We calculated the surface energy and mean nearest-neighbour distance of 9 films that contain zirconium with PET-MAD-S 1.6, using UPET, and collected the results in the table below.

| crystal | crystal structure | film | surface energy (J/m²) | mean nearest-neighbour distance (Å) |
|---|---|---|---|---|
| Na4ZrCO6(100) | C2 | 9.3 Å | 0.6 | 1.806 |
| ZrHfO4(010) | P2_1/m | 7.1 Å | 1.2 | 2.019 |
| ZrHfNbN3(010) | Imm2 | 6.8 Å | 1.3 | 2.184 |
| ZrHf(11-20) | WC type | 11.1 Å | 2.0 | 3.090 |
| ZrHfN(010) | Cmmm | 11.5 Å | 2.3 | 2.230 |
| ZrTaB2(10-10) | R-3m | 3.9 Å | 2.8 | 2.145 |
| ZrTiN2(10-10) | R-3m | 3.6 Å | 2.9 | 2.020 |
| ZrBeB(11-20) | P-6m2 | 5.1 Å | 3.0 | 2.082 |
| Zr4TiC5(100) | C2/m | 4.7 Å | 3.9 | 2.121 |

The extremes of the mean nearest-neighbour distance were 3.090 Å for ZrHf(11-20) and 1.806 Å for Na4ZrCO6(100). Within this set of crystals, the mean nearest-neighbour distance showed no clear dependence on the surface energy.